### Crystals that contain barium: band gaps

For 11 crystals that contain barium, the band gaps were calculated at the PBE+D3 level using GPAW. The results are collected in the following table. Before the calculations, each structure was relaxed using PBE. The mean atomic mass is not a result of the calculations. It follows directly from the chemical formula. It is known that PBE+D3 usually gives band gaps smaller than those measured.

```
crystal,structure,mean atomic mass (u),band gap (eV)
BaSr3I4O2,Cm,93.98,3.314
Ba2TlCuO5,P4/mmm,69.18,0.000
BaSrI2O,Ima2,98.95,3.194
BaSeS,Cc,82.79,1.067
Ba2AlSb,Amm2,105.85,0.000
Ba2ZnBiAs,Ima2,124.79,0.373
BaCu2PBr,I4mm,75.06,0.203
Ba3Cu3SiGe2,R32,86.22,0.000
Ba3BiN,P6_3/mmc,127.00,0.709
BaLiGaF6,P-31c,36.44,6.147
Ba2ZnBiP,Ima2,116.00,0.329
```

The mean band gap is 0.068 eV over the 3 crystals that contain copper and 1.892 eV over the rest. Within this set, the mean atomic mass does not follow the band gap in any clear way.